# Computed minimum direct gap, volume per atom and density of crystals of space group I4/mmm

We calculated the minimum direct gap, volume per atom and density of 10 crystals of space group I4/mmm. The method was r2SCAN, and the program was VASP 6.6.1. The results are in the table.

| crystal | minimum direct gap (eV) | volume per atom (Å³) | density (g/cm³) |
|---|---|---|---|
| Ca4CCl4 | 1.1 | 21.87 | 2.6 |
| Ca4Sb2O | 1.5 | 25.70 | 3.9 |
| Cs2SnPbBr2Cl4 | 1.4 | 37.17 | 4.0 |
| Ag2SnBr4Cl2 | 1.6 | 27.15 | 4.9 |
| Al2GaN3 | 4.2 | 8.64 | 5.3 |
| Sr2HfSe4 | 0.9 | 29.41 | 5.4 |
| Ba2HgH6 | 1.7 | 15.03 | 5.9 |
| Na2HgO2 | 2.1 | 15.23 | 6.1 |
| Sr3Hf2O7 | 4.5 | 14.60 | 6.9 |
| ZrPb2O4 | 2.3 | 15.75 | 8.6 |

Of all the crystals, ZrPb2O4 reached the highest density: 8.6 g/cm³. Ca4CCl4 had the lowest density: 2.6 g/cm³. We saw a tendency in the table. Where the density was higher, the minimum direct gap was mostly larger too. Compare Sr2HfSe4 with Ca4Sb2O. The density of Sr2HfSe4 was 5.4 g/cm³, that of Ca4Sb2O was 3.9 g/cm³. The minimum direct gap came to 0.9 eV and 1.5 eV. So the minimum direct gap of Sr2HfSe4 was smaller, against the tendency. The density was almost equal for Al2GaN3 (5.3 g/cm³) and Sr2HfSe4 (5.4 g/cm³). The minimum direct gap was not: 4.2 eV and 0.9 eV.